Films with (100) faces and their calculated minimum direct gap and electron affinity

Below are the minimum direct gap and electron affinity of 10 films with (100) faces. They were calculated with PBEsol. The program was CP2K 2026.2. Before these calculations, the structures were relaxed with another method. That method was HSE06.

| crystal | crystal structure | film | minimum direct gap (eV) | electron affinity (eV) |
|---|---|---|---|---|
| HfO2(100) | P2_1/c | 10.0 Å | 3.76 | 3.7 |
| TeO2(100) | P2_12_12_1 | 8.6 Å | 2.57 | 4.0 |
| TaZn2N3(100) | Cmc2_1 | 4.9 Å | 2.43 | 3.5 |
| SrAlGaSe4(100) | P4/nbm | 3.8 Å | 2.31 | 3.5 |
| ZnCd4Te4Se(100) | I-4m2 | 4.5 Å | 1.87 | 3.5 |
| Ba2Cu2O3(100) | C2/m | 6.5 Å | 1.77 | 1.8 |
| Cd4HgTe4Se(100) | Imm2 | 6.8 Å | 1.37 | 3.9 |
| Zn2GeSnAs4(100) | I-4 | 8.6 Å | 0.49 | 4.5 |
| CdHg2Se2S(100) | Cmc2_1 | 19.2 Å | 0.43 | 5.0 |
| Sr3SiO(100) | Pnma | 14.1 Å | 0.27 | 1.4 |

Knowing the electron affinity of a crystal here says little about its minimum direct gap. CdHg2Se2S(100) has the largest electron affinity in the table, at 5.0 eV. Sr3SiO(100) has the smallest, at 1.4 eV. The mean electron affinity is 2.7 eV for the 4 crystals that contain oxygen. It is 4.0 eV for all other crystals.